### Results for films with (010) faces: band gap and ionisation energy

Calculations with HSE06 in VASP give the band gap and ionisation energy listed below for 10 films with (010) faces. The structures entering these calculations were taken from an earlier relaxation with PBEsol.

```
crystal          crystal structure    film  band gap (eV)  ionisation energy (eV)
RuAs2(010)                    Pnnm  12.3 Å           0.90                     5.6
AgBiO2(010)                   C2/m   7.1 Å           2.82                     5.6
InTe(010)                     C2/m   8.9 Å           1.05                     5.3
GaCuSeS(010)                    Cc   3.8 Å           3.15                     6.3
CaMgSi(010)                   Pnma   8.8 Å           0.69                     3.4
Ge3TeSeS(010)                   Cm   7.9 Å           1.18                     5.1
Mg5ZnO6(010)                  Cmmm  19.0 Å           3.95                     5.5
Al3GaSb3P(010)                  Cm   4.2 Å           2.13                     5.6
Ge5Te2Se2S(010)                 Cm   8.0 Å           0.90                     5.0
CaH2(010)                     Pnma   3.5 Å           4.52                     5.8
```

Crystals with a larger band gap tend to have a higher ionisation energy as well. An exception is found in Ge3TeSeS(010) and RuAs2(010): although the band gap of Ge3TeSeS(010) is larger (1.18 eV against 0.90 eV), its ionisation energy is lower than that of RuAs2(010) (5.1 eV against 5.6 eV). The 3 crystals that contain tellurium have a mean band gap of 1.04 eV, while the others have a mean of 2.59 eV.